# Band gap and shortest interatomic distance: results for crystals of space group Fm-3m

The table below lists band gap and shortest interatomic distance for 18 crystals of space group Fm-3m, calculated with PBEsol in the unnamed code. Some of these crystals exist only on paper. Calculations of this kind cannot show whether all of them can be made.

| crystal | band gap (eV) | shortest distance (Å) |
|---|---|---|
| Mg2FeH6 | 1.8 | 1.550 |
| YB12 | 0.0 | 1.712 |
| Rb2LiRhF6 | 1.9 | 1.990 |
| Cs2MnCl6 | 1.5 | 2.263 |
| Be2Si | 0.0 | 2.278 |
| NiSi2 | 0.0 | 2.334 |
| Rb2ScAgCl6 | 3.1 | 2.466 |
| Rb2InAgCl6 | 0.8 | 2.521 |
| Rb2LiSbCl6 | 2.8 | 2.522 |
| WGe2 | 0.0 | 2.619 |
| Zn6Mo | 0.0 | 2.679 |
| Mg2Si | 0.1 | 2.739 |
| Cs2AgBiBr6 | 1.1 | 2.752 |
| BeBr2 | 0.3 | 2.768 |
| In2Au | 0.0 | 2.831 |
| MoTe2 | 0.0 | 2.841 |
| Li3Bi | 0.4 | 2.881 |
| Rb3P | 0.6 | 3.556 |

Across these crystals, band gap and shortest interatomic distance vary without a clear connection. Averaged over the 4 crystals that contain chlorine, band gap is 2.0 eV. Over the other crystals it is 0.4 eV.